### Minimum direct gap, lattice parameter a and density calculated for crystals with the zinc-blende structure

For 10 crystals with the zinc-blende structure we have calculated the minimum direct gap, lattice parameter a and density with PBE+D3, using CP2K 2026.2, and the results are collected in the following table. The mean atomic mass in the table is not a result of the calculations. It follows directly from the formula.

| crystal | minimum direct gap (eV) | a (Å) | mean atomic mass (u) | density (g/cm³) |
|---|---|---|---|---|
| BP | 3.452 | 4.5136 | 20.9 | 3.02 |
| LiCl | 6.044 | 5.4331 | 21.2 | 1.76 |
| GaN | 1.557 | 4.5423 | 41.9 | 5.93 |
| ZnS | 2.091 | 5.3934 | 48.7 | 4.13 |
| GaP | 1.645 | 5.4782 | 50.3 | 4.07 |
| BSb | 2.843 | 5.2562 | 66.3 | 6.06 |
| GaAs | 0.212 | 5.7289 | 72.3 | 5.11 |
| SiSn | 0.534 | 6.0715 | 73.4 | 4.36 |
| MgTe | 1.961 | 6.4585 | 76.0 | 3.75 |
| AgBr | 1.029 | 6.2063 | 93.9 | 5.22 |

The largest lattice parameter a in the table belongs to MgTe (6.4585 Å), the smallest to BP (4.5136 Å). Crystals with a higher mean atomic mass tend to have a larger lattice parameter a as well, though the rule is not without exceptions. One departure from the rule is found in BSb, whose mean atomic mass of 66.3 u is higher than the 21.2 u of LiCl, while its lattice parameter a of 5.2562 Å is smaller than the 5.4331 Å of LiCl. Consider the series GaN 4.5423 Å, GaP 5.4782 Å, GaAs 5.7289 Å. One element is replaced by the next one down its group, and each time the lattice parameter a increases. Compare BP and LiCl, whose mean atomic mass values, 20.9 u and 21.2 u, nearly coincide. The lattice parameter a is 4.5136 Å for BP and 5.4331 Å for LiCl, a clear difference.